### Calculated band gaps for crystals of two elements

In the following table, 7 crystals of two elements are compared by their band gaps. These values come from calculations with LDA in VASP 6.6.1. A separate method, HSE06+D3, was used to relax the crystal structures before these calculations were made. The mean atomic mass is included for comparison. It is found from the formula rather than from the calculations.

\begin{tabular}{lrrr}
\hline
crystal & structure & band gap (eV) & mean atomic mass (u) \\
\hline
HfSe3 & P2\_1/m & 0.3 & 103.9 \\
ZrSe3 & P2\_1/m & 0.4 & 82.0 \\
InS & R-3m & 0.6 & 73.4 \\
Al2Se5 & C2/m & 1.2 & 64.1 \\
Se2C & Pnma & 2.3 & 56.7 \\
CF4 & C2/c & 9.1 & 17.6 \\
CO2 & Pnma & 6.3 & 14.7 \\
\hline
\end{tabular}

The band gap ranges from 0.3 eV for HfSe3 up to 9.1 eV for CF4. Crystals with a larger band gap mostly have a lower mean atomic mass, although this is a tendency and not a strict rule. CF4 and CO2 go against this tendency. CF4 has the larger band gap of the two (9.1 eV against 6.3 eV), but its mean atomic mass (17.6 u) is higher than that of CO2 (14.7 u). Taking only the 3 crystals that contain carbon, the mean band gap comes out as 5.9 eV, compared with 0.6 eV for the remaining ones.